**The density and formation energy of crystals of four elements**

Below are calculated values for 9 crystals of four elements. The table gives the density and formation energy, computed with LDA in VASP.

| crystal | structure | density (g/cm³) | formation energy (eV/atom) |
|---|---|---|---|
| HgPbTeSe | P3m1 | 7.35 | -0.1152 |
| ZrTiTa2Si4 | Pmm2 | 8.24 | -0.4357 |
| AlGaIn2N4 | P-4m2 | 6.23 | -0.6761 |
| KLiNb2S6 | R32 | 3.49 | -1.0237 |
| KTlTeCl6 | P4_2/mmc | 4.16 | -1.1892 |
| TaPb2BiO6 | P4/mmm | 10.21 | -1.7979 |
| GaIn2BiO6 | R3 | 8.20 | -1.8706 |
| ScPb2BiO6 | P4/mmm | 9.17 | -1.8896 |
| Sr3ZrHf2O9 | Cmmm | 6.98 | -3.7349 |

TaPb2BiO6 has the highest density in the table, 10.21 g/cm³. KLiNb2S6 has the lowest, 3.49 g/cm³. In this table, the formation energy and the density show no clear relation. The mean density is 9.19 g/cm³ for the 3 crystals that contain bismuth, and 6.08 g/cm³ for the others. Whether every crystal in this list can be made is not shown by these calculations. Some are known only on paper.